In this example, 10 point defects in crystals that contain silicon are compared. Their maximum gap near the Fermi level, change in volume per atom and distance to the site's neighbours were calculated with LDA, using GPAW.

```
crystal   crystal structure                      defect  max. gap near the Fermi level (eV)  change in volume (%)  mean distance to neighbours (Å)
HfSiO4             I4_1/amd  Zr-doped, cell of 36 atoms                                4.90                 0.147                           2.1707
Si7Ge                 P-43m  Ga-doped, cell of 32 atoms                                0.25                 0.096                           2.3773
Si3Ge                  P3m1  Al-doped, cell of 36 atoms                                0.25                 0.612                           2.4187
Na2SiO3              Cmc2_1  Cl-doped, cell of 36 atoms                                3.56                 6.803                           2.2659
Si2Ge                  P3m1  As-doped, cell of 36 atoms                                0.22                 0.214                           2.4341
SiO2                 rutile                      25% Se                                2.12                11.211                           1.9652
Si4Ge5Sn                 Cm  Al-doped, cell of 30 atoms                                0.26                 0.662                           2.4372
Si3N4                 I-43d   S-doped, cell of 28 atoms                                2.87                 4.310                           2.1084
SiGe                   P3m1  Ga-doped, cell of 36 atoms                                0.33                 0.425                           2.3998
SiC                  P6_3mc                       25% N                                1.60                -1.889                           1.8752
```

It can be seen that maximum gap near the Fermi level and distance to the site's neighbours mostly run in opposite directions: the crystals with a larger maximum gap near the Fermi level usually have a smaller distance to the site's neighbours. An exception to this tendency is formed by Zr-doped HfSiO4 and SiC with 25% N. The maximum gap near the Fermi level of Zr-doped HfSiO4 is larger (4.90 eV against 1.60 eV), yet its distance to the site's neighbours (2.1707 Å) is larger than that of SiC with 25% N (1.8752 Å).